Here are 6 crystals that contain zirconium, each with its effective hole mass, elastic constant C44 and shear modulus as calculated with PBE in SIESTA.

```json
[
  {"crystal": "ZrVCl6", "structure": "Fm-3m", "hole mass (mₑ)": 2.957, "C44 (GPa)": 12.6, "shear modulus (GPa)": 23},
  {"crystal": "ZrCdO3", "structure": "R32", "hole mass (mₑ)": 1.592, "C44 (GPa)": 35.9, "shear modulus (GPa)": 39},
  {"crystal": "ZrSO", "structure": "P2_13", "hole mass (mₑ)": 0.642, "C44 (GPa)": 53.2, "shear modulus (GPa)": 52},
  {"crystal": "ZrO2", "structure": "fluorite", "hole mass (mₑ)": 0.707, "C44 (GPa)": 68.1, "shear modulus (GPa)": 110},
  {"crystal": "ZrPtSn", "structure": "half-Heusler", "hole mass (mₑ)": 0.485, "C44 (GPa)": 68.3, "shear modulus (GPa)": 62},
  {"crystal": "ZrPtGe", "structure": "half-Heusler", "hole mass (mₑ)": 0.394, "C44 (GPa)": 76.7, "shear modulus (GPa)": 60}
]
```

- Of all entries, ZrVCl6 has the largest effective hole mass (2.957 mₑ) and ZrPtGe the smallest effective hole mass (0.394 mₑ).
- Ordering the crystals by rising elastic constant C44 puts them roughly in order of falling effective hole mass.
- ZrO2 and ZrSO go against this. ZrO2 has the higher elastic constant C44 (68.1 GPa against 53.2 GPa), yet its effective hole mass is larger (0.707 mₑ against 0.642 mₑ).